# The minimum optical phonon frequency, formation energy, band gap and maximum zone-centre phonon frequency without LO shift of crystals that contain calcium

For 14 crystals that contain calcium, the following table gives the minimum optical phonon frequency, formation energy, band gap and maximum zone-centre phonon frequency without LO shift as calculated with PBEsol in the unnamed code.

```
crystal                min. optical phonon at Γ (cm⁻¹)  formation energy (eV/atom)  band gap (eV)  max. phonon at Γ, no LO shift (cm⁻¹)
Ca2SiO4 (I4/mmm)                                   193                      −3.035          4.293                                736.52
CaCl2 (fluorite)                                   159                      −2.442          4.702                                194.11
CaLiP (P-62m)                                      150                      −1.067          1.278                                399.18
CaCuBi (half-Heusler)                              128                      −0.494          0.000                                193.19
CaZnNiP2 (I-4m2)                                    69                      −0.657          0.000                                305.69
Ca3PbSe4 (Pmmm)                                     55                      −1.654          1.746                                213.66
CaCuSb (P6_3/mmc)                                   36                      −0.683          0.000                                221.58
CaHgSO (P6_3mc)                                     20                      −1.473          0.753                                511.99
SrCaTi2O6 (Amm2)                                   −40                      −3.225          2.106                                777.24
CaNb2PbO6 (P4/mmm)                                 −78                      −2.440          0.000                                685.71
CaTi2PbO6 (I-42m)                                 −104                      −2.790          1.856                                796.78
Ca2TiSnO6 (P4/mmm)                                −157                      −2.659          1.827                                826.34
Ca2In2O5 (I4/mmm)                                 −288                      −1.749          0.000                                910.43
CaSc2ZrO6 (P4/mmm)                                −294                      −2.899          1.426                                801.56
```

As a rule of thumb, the maximum zone-centre phonon frequency without LO shift tends to be lower where the minimum optical phonon frequency is higher. There are exceptions. Not every crystal fits, though. Ca2SiO4 has a higher minimum optical phonon frequency than Ca3PbSe4 (193 cm⁻¹ against 55 cm⁻¹), yet a higher maximum zone-centre phonon frequency without LO shift (736.52 cm⁻¹ against 213.66 cm⁻¹).

On average, the maximum zone-centre phonon frequency without LO shift is 755.82 cm⁻¹ for the 8 crystals that contain oxygen and 254.57 cm⁻¹ for the rest. Looking down the maximum zone-centre phonon frequency without LO shift column, the largest value belongs to Ca2In2O5 (910.43 cm⁻¹) and the smallest to CaCuBi (193.19 cm⁻¹). Band gaps from PBEsol are typically smaller than measured band gaps. In this table a negative phonon frequency stands for an imaginary one, which means the structure is not stable in this form. Not all of these crystals are known to be makeable. Calculations like these cannot show that, and some of the crystals exist only on paper.